**Maximum zone-centre phonon frequency without LO shift, mean nearest-neighbour distance and minimum optical phonon frequency of selected crystals that contain tungsten**

All values below are calculated results, not measurements: maximum zone-centre phonon frequency without LO shift, mean nearest-neighbour distance and minimum optical phonon frequency of 14 crystals that contain tungsten, obtained with PET-OMAD-S using UPET.

| crystal | structure | max. phonon at Γ, no LO shift (cm⁻¹) | mean nearest-neighbour distance (Å) | min. optical phonon at Γ (cm⁻¹) |
|---|---|---|---|---|
| WSnH2O6 | R-3 | 1325 | 1.552 | -1367.01 |
| TiWO5 | Pmm2 | 953 | 1.827 | -61.83 |
| Li2W3O9 | P-3m1 | 909 | 1.954 | -85.63 |
| Ta2WSi3C6 | P3m1 | 811 | 1.954 | 45.76 |
| W4MoN5 | P-6m2 | 503 | 2.172 | 50.41 |
| Ta2WC3 | C2/m | 714 | 2.193 | -76.96 |
| WSb2S6 | Aea2 | 501 | 2.349 | -63.26 |
| Li6WSiTe8 | P-42m | 373 | 2.611 | -26.56 |
| NbV2WGe8 | Pmmm | 272 | 2.649 | 110.15 |
| ZrWGe | Ima2 | 299 | 2.663 | 86.00 |
| MgW | Cmmm | 287 | 2.693 | 103.57 |
| Pd2W | I4/mmm | 225 | 2.696 | 126.58 |
| TiW2 | I4/mmm | 249 | 2.699 | 163.51 |
| Nb2W | P-3m1 | 190 | 2.791 | 127.49 |

There is an inverse tendency between maximum zone-centre phonon frequency without LO shift and minimum optical phonon frequency. Where the maximum zone-centre phonon frequency without LO shift is higher, the minimum optical phonon frequency is mostly lower. Compare Ta2WSi3C6 with WSb2S6: maximum zone-centre phonon frequency without LO shift 811 cm⁻¹ against 501 cm⁻¹, so Ta2WSi3C6 has the higher maximum zone-centre phonon frequency without LO shift. Its minimum optical phonon frequency, 45.76 cm⁻¹, is still higher than the -63.26 cm⁻¹ of WSb2S6.

In this table an imaginary frequency is listed as a negative number. Any such entry shows that the structure, as given, is not stable.